**Volume per atom and net spin moment per atom for a set of crystals of space group Fm-3m**

Values: volume per atom and net spin moment per atom of 8 crystals of space group Fm-3m, obtained from PBE calculations run in VASP.

```
crystal	volume per atom (Å³)	net moment per atom (μB)
Mn8Zn7RuBi8	20.15	0.000
Zn7Co8RuSb8	16.36	0.000
Nb6Cr8Co8Ge7	13.24	0.091
Nb6Be15Ni8	10.58	0.000
Mn2Be6FeNi20	10.41	0.486
Lu2Co21B6	10.31	0.747
Co21Ni2B6	9.73	0.911
V3Co20B6	9.69	0.440
```

Crystals with a larger volume per atom mostly have a smaller net spin moment per atom. Compare Lu2Co21B6 and V3Co20B6: the volume per atom is 10.31 Å³ against 9.69 Å³, so larger for Lu2Co21B6, but the net spin moment per atom of Lu2Co21B6, 0.747 μB, is larger than the 0.440 μB of V3Co20B6.